**Computed density and volume per atom for crystals that contain molybdenum**

The values below are calculated with PBE in the unnamed plane-wave code and cover the density and volume per atom of 11 crystals that contain molybdenum. Only the mean atomic mass derives from the formula itself, not from the calculations.

```
crystal     structure  mean atomic mass (u)  density (g/cm³)  volume per atom (Å³)
In3Mo3Te       P6_3/m                   109              7.7                 23.45
Cd2Mo          P6/mmm                   107              9.4                 18.86
CuMoH6          Pm-3m                    21              3.2                 10.83
MoP             P-6m2                    63              7.2                 14.54
MoSi7              C2                    37              3.9                 15.52
MoSe        NiAs type                    87              8.7                 16.70
W2Mo             Ccce                   155             13.5                 18.95
Ru2Mo           P-62m                    99             11.4                 14.43
MgHfMo4B12      P-3m1                    40              7.3                  9.03
NbMoTe4         P-6m2                   117              6.9                 27.92
Cs2Mo2PbO8       R-3m                    61              5.0                 20.16
```

The density ranges from 3.2 g/cm³ for CuMoH6 to 13.5 g/cm³ for W2Mo. The density and the mean atomic mass follow a common tendency, with a higher density generally going with a higher mean atomic mass. MoSe departs from this trend: its density is higher than that of NbMoTe4 (8.7 g/cm³ against 6.9 g/cm³), yet its mean atomic mass is lower (87 u against 117 u). MoSe has the lighter atoms, yet NbMoTe4 has the lower density. This follows from the volumes per atom, 27.92 Å³ for NbMoTe4 and 16.70 Å³ for MoSe: dividing mass by volume per atom gives the lower density for NbMoTe4.